## Results for point defects in crystals that contain nitrogen: gap between filled and empty levels and maximum atomic spin moment

This step of the workflow collects the gap between filled and empty levels and maximum atomic spin moment of 19 point defects in crystals that contain nitrogen, each calculated with HSE06 using VASP. The crystal structures used here were relaxed beforehand with PBE.

| crystal | crystal structure | defect | gap between filled and empty levels (eV) | max. spin moment of an atom (μB) |
|---|---|---|---|---|
| ZnGeN2 | R3m | Ge-on-Zn antisite, cell of 28 atoms | 0.168 | 0.00 |
| AlBN2 | – | O-doped, sheet, cell of 32 atoms | 0.209 | 0.03 |
| Al6C3N2 | R-3m | C vacancy (4-fold site), cell of 32 atoms | 0.036 | 0.07 |
| Ga2InN3 | P-3m1 | Cd-doped, cell of 24 atoms | 0.000 | 0.10 |
| BN | I-4m2 | N vacancy, −2% biaxial strain in the (001) plane, cell of 31 atoms | 1.236 | 0.12 |
| Sc3Al2InN6 | P3m1 | Hg-doped, cell of 36 atoms | 0.000 | 0.17 |
| ScAl3N4 | Pm-3m | Si-doped, cell of 32 atoms | 1.015 | 0.17 |
| LiH2N | I-4 | Li vacancy (14-fold site), cell of 31 atoms | 0.000 | 0.19 |
| Ge2N2O | Cmc2_1 | 25% H | 0.918 | 0.21 |
| GaN | rock salt | N interstitial, cell of 33 atoms | 0.000 | 0.22 |
| Si3Ge3N8 | C2 | N vacancy (site 4 of 4), cell of 27 atoms | 0.832 | 0.24 |
| AlGaPN | P3m1 | P interstitial, +0.8% biaxial strain in the (0001) plane, cell of 33 atoms | 0.164 | 0.26 |
| YAl2N3 | P-3m1 | Y vacancy, cell of 23 atoms | 0.000 | 0.29 |
| Y2Sc3InN6 | Cm | Y vacancy (site 1 of 2), cell of 23 atoms | 0.000 | 0.33 |
| YScAlN3 | P3m1 | Al vacancy, cell of 23 atoms | 0.000 | 0.38 |
| Sn3N4 | Fd-3m | Sn vacancy (6-fold site), cell of 27 atoms | 0.000 | 0.54 |
| Al2GaN3 | P6_3mc | Al vacancy (site 2 of 2), cell of 47 atoms | 1.130 | 0.55 |
| SiGe5N8 | Pm | Ge vacancy (site 4 of 5), cell of 41 atoms | 1.560 | 0.63 |
| Li4IN | R-3m | 25% Ni | 0.000 | 0.86 |

The maximum atomic spin moment ranges from 0.00 μB for the Ge-on-Zn antisite in ZnGeN2 to 0.86 μB for Li4IN with 25% Ni. Knowing the maximum atomic spin moment of a crystal in this set says little about its gap between filled and empty levels.